### Table of substitution energy and distance to the site's neighbours across phosphorus-doped crystals that contain germanium

Using PBEsol in GPAW 26.7.0, we computed the substitution energy and distance to the site's neighbours of 6 phosphorus-doped crystals that contain germanium. The table summarizes what came out.

```
crystal,crystal structure,defect,substitution energy (eV),mean distance to neighbours (Å)
Si2Ge,P3m1,"P-doped, cell of 48 atoms",0.25,2.39
GeSn2Te2Se,P3m1,"P-doped, cell of 24 atoms",0.61,2.80
SiGe2C,P3m1,"P-doped, cell of 36 atoms",0.10,1.86
Si7Ge,P-4m2,"P-doped, −3% biaxial strain in the (001) plane, cell of 32 atoms",0.05,2.32
Si5Ge3,Pm,"P-doped, cell of 32 atoms",0.34,2.36
Si5Ge7,R3,"P-doped, cell of 24 atoms",0.29,2.38
```

The highest substitution energy in the table belongs to P-doped GeSn2Te2Se, and the lowest substitution energy belongs to P-doped Si7Ge. The table shows a positive tendency between substitution energy and distance to the site's neighbours. A higher substitution energy mostly comes with a larger distance to the site's neighbours. A counterexample: P-doped Si5Ge3 (substitution energy 0.34 eV, distance to the site's neighbours 2.36 Å) and P-doped Si2Ge (substitution energy 0.25 eV, distance to the site's neighbours 2.39 Å). The substitution energy of P-doped Si5Ge3 is higher, yet its distance to the site's neighbours is smaller. The pure elements serve as the source and sink for exchanged atoms, and all defects are neutral.